**Density, mean nearest-neighbour distance and elastic constant C13 of crystals of space group R-3c**

Calculated quantities: density, mean nearest-neighbour distance and elastic constant C13. Set: 12 crystals of space group R-3c. Method: MACE-MPA-0. Program: MACE.

| crystal | density (g/cm³) | mean nearest-neighbour distance (Å) | C13 (GPa) |
|---|---|---|---|
| MgOsO3 | 8.224 | 1.972 | 149 |
| LuScO3 | 6.590 | 2.027 | 74 |
| LuScS3 | 4.463 | 2.479 | 39 |
| Al5Cu | 3.516 | 2.768 | 63 |
| Zr3C | 6.287 | 2.297 | 91 |
| ScAlO3 | 4.128 | 1.926 | 88 |
| TaCuO3 | 8.535 | 2.021 | 155 |
| Rh2O3 | 7.706 | 2.057 | 169 |
| ScInO3 | 5.411 | 2.080 | 78 |
| In2O3 | 6.966 | 2.156 | 102 |
| AlGaSe3 | 4.887 | 2.427 | 26 |
| V2O3 | 4.673 | 2.015 | 142 |

- The highest elastic constant C13 in the table belongs to Rh2O3 (169 GPa), the lowest to AlGaSe3 (26 GPa).
- The data show a tendency for a higher density to go with a higher elastic constant C13.
- LuScO3 and V2O3 deviate from this tendency. LuScO3 has the higher density of the two (6.590 g/cm³ against 4.673 g/cm³), yet its elastic constant C13 is lower than that of V2O3 (74 GPa against 142 GPa).
- Mean elastic constant C13: 120 GPa for the 8 crystals that contain oxygen, 55 GPa for the remaining crystals.